# Screening results: densities of states near the Fermi level for crystals that contain aluminium

For this screening we calculated the densities of states near the Fermi level of 15 crystals that contain aluminium using PBEsol as implemented in SIESTA, and the results are collected in the table. We took structures that had already been relaxed with r2SCAN. One column, the mean atomic mass, is simply worked out from the formula rather than calculated.

| crystal | structure | DOS within 0.2 eV of the Fermi level (states/eV per atom) | mean atomic mass (u) |
|---|---|---|---|
| Sc6Al2O | Fm-3m | 0.978 | 37.74 |
| NbAlRhW | P4mm | 0.758 | 101.66 |
| Ti2Al5Ag | P2 | 0.652 | 42.31 |
| TiAlWC | P-6m2 | 0.543 | 67.67 |
| KZr2AlO6 | Fm-3m | 0.500 | 34.45 |
| Al6CoAg | P-6m2 | 0.500 | 41.09 |
| Al2NiPt | I4/mmm | 0.412 | 76.93 |
| ScTaAlAs | Pmmn | 0.408 | 81.95 |
| HfAlNi | P-62m | 0.408 | 88.06 |
| Li3MgAl4 | P-4m2 | 0.399 | 19.13 |
| Zn3AlAs2P | P-6m2 | 0.302 | 57.71 |
| AlPd6BBi | P-6 | 0.302 | 98.37 |
| BaAl2SnO6 | P4/mmm | 0.229 | 40.60 |
| LaAl2GaSb4 | Cm | 0.086 | 93.70 |
| MgAl2O4 | I4/mmm | 0.083 | 20.32 |

The density of states near the Fermi level spans from 0.083 states/eV per atom for MgAl2O4 up to 0.978 states/eV per atom for Sc6Al2O. In this table, the density of states near the Fermi level and the mean atomic mass show no clear relation to each other.